Crystals of space group Cmmm: calculated densities of states near the Fermi level

For 9 crystals of space group Cmmm, the densities of states near the Fermi level were calculated with PBE, using FLEUR, and are summarised in the table. The geometries were taken from an earlier relaxation with PBEsol. Mean atomic masses are given for reference and were obtained from the formulae, not from the calculations.

```
crystal     DOS within 0.2 eV of the Fermi level (states/eV per atom)  mean atomic mass (u)
HfSnSe4                                                           0.2                   102
Hf3TiSi4                                                          0.3                    87
Zr3MoN4                                                           0.3                    53
GaIn3S4                                                           0.3                    68
TiAl2                                                             0.4                    34
TaNbO4                                                            0.5                    56
ZrNbNi4Si4                                                        0.6                    53
LaAl2                                                             0.6                    64
ZrNb3                                                             1.6                    92
```

For the crystals listed, the density of states near the Fermi level shows no clear dependence on the mean atomic mass. At the ends of the range of the density of states near the Fermi level stand ZrNb3 (1.6 states/eV per atom) and HfSnSe4 (0.2 states/eV per atom). Among the 3 crystals that contain niobium, the density of states near the Fermi level averages 0.9 states/eV per atom, against 0.3 states/eV per atom among the others.